**Results for crystals that contain tellurium: mean nearest-neighbour distance and density of states near the Fermi level**

The table below holds the mean nearest-neighbour distance and density of states near the Fermi level of 9 crystals that contain tellurium, obtained from r2SCAN+rVV10 calculations performed in VASP 6.6.1.

| crystal | structure | mean nearest-neighbour distance (Å) | DOS within 0.2 eV of the Fermi level (states/eV per atom) |
|---|---|---|---|
| GeBi2Te2Se2 | R-3m | 2.901 | 0.397 |
| NiTe2 | CdI2 type | 2.577 | 0.511 |
| Hf2TeS3 | P3m1 | 2.611 | 0.334 |
| TaSnTe4 | P2/m | 2.825 | 0.372 |
| AlPbTe3 | P-31m | 2.835 | 0.606 |
| PtReTe2Se2 | Pm | 2.554 | 0.442 |
| GeTe | Cmcm | 2.559 | 0.188 |
| TaPt2Te3Se3 | P3m1 | 2.620 | 0.425 |
| NbReTe4 | P-6m2 | 2.749 | 0.757 |

The mean nearest-neighbour distance varies without a discernible dependence on the density of states near the Fermi level. Among these crystals, the density of states near the Fermi level of NbReTe4 is highest, at 0.757 states/eV per atom. That of GeTe is lowest, at 0.188 states/eV per atom.